## Calculated values of electron affinity, band gap and mean nearest-neighbour distance for films with (110) faces

The electron affinity, band gap and mean nearest-neighbour distance of 8 films with (110) faces are listed in the table below. All values were calculated with PBEsol in the unnamed plane-wave code.

| crystal | crystal structure | film | electron affinity (eV) | band gap (eV) | mean nearest-neighbour distance (Å) |
|---|---|---|---|---|---|
| ScN(110) | zinc blende | 8.6 Å | 2.133 | 1.5 | 2.041 |
| Mg3ZnO4(110) | P4/mmm | 8.5 Å | 2.399 | 2.4 | 2.097 |
| ScAlN2(110) | P4/mmm | 10.7 Å | 2.449 | 1.2 | 2.077 |
| ThSiO4(110) | I4_1/amd | 10.1 Å | 2.818 | 4.2 | 1.757 |
| Cs2Pt3Se2S2(110) | Fmm2 | 5.6 Å | 3.149 | 0.3 | 2.531 |
| CuI(110) | zinc blende | 19.0 Å | 3.188 | 1.4 | 2.544 |
| PbSe(110) | rock salt | 13.1 Å | 3.962 | 0.7 | 2.885 |
| In2AsP(110) | – | 9 Å, P at the surface | 4.242 | 0.9 | 2.563 |

Values of the electron affinity range from 2.133 eV for ScN(110) to 4.242 eV for In2AsP(110). A broad positive relation between mean nearest-neighbour distance and electron affinity is seen: the crystals with a larger mean nearest-neighbour distance mostly show a larger electron affinity. An exception to this tendency is provided by Mg3ZnO4(110) and ThSiO4(110): Mg3ZnO4(110) has the larger mean nearest-neighbour distance of the two (2.097 Å against 1.757 Å), yet its electron affinity (2.399 eV) is smaller than that of ThSiO4(110) (2.818 eV). A similar mean nearest-neighbour distance does not imply a similar electron affinity, as shown by CuI(110) (2.544 Å, 3.188 eV) and In2AsP(110) (2.563 Å, 4.242 eV).